Calculated refractive index at 589 nm, refractive index at 193 nm and extinction coefficient at 193 nm of crystals that contain sulfur

Calculations with r2SCAN (shifted to the HSE06 gap), run in VASP, provide the refractive index at 589 nm, refractive index at 193 nm and extinction coefficient at 193 nm of the 9 crystals that contain sulfur listed below.

```
crystal       structure  refractive index at 589 nm  refractive index at 193 nm  extinction coefficient at 193 nm
Ag2HgSnSe2S2       Amm2                       3.025                       2.239                             1.386
Ag2HgSnSe2S2         Cm                       3.019                       2.258                             1.382
Ag2HgSnSe2S2         C2                       3.043                       2.264                             1.401
Ag2HgSnSe2S2       Fmm2                       3.043                       2.281                             1.359
Ga4InAg3S8         P4/m                       2.563                       2.281                             1.938
CaAg2SiS4          I222                       2.563                       2.349                             1.598
Ga2TeSeS             Cc                       2.676                       2.398                             2.092
Mg2Zn3TeS4          R3m                       2.350                       2.861                             1.849
Zn3Be2TeS4          R3m                       2.447                       3.349                             1.744
```

- As a rule, those crystals whose refractive index at 193 nm is higher have a refractive index at 589 nm that is lower.
- Not every crystal fits. Ag2HgSnSe2S2 (Fmm2) has a higher refractive index at 193 nm than Ag2HgSnSe2S2 (Cm) (2.281 against 2.258), but a higher refractive index at 589 nm (3.043 against 3.019).
- Splitting the table into the 4 crystals that contain tin and the remainder gives mean refractive indices at 589 nm of 3.033 and 2.520, respectively.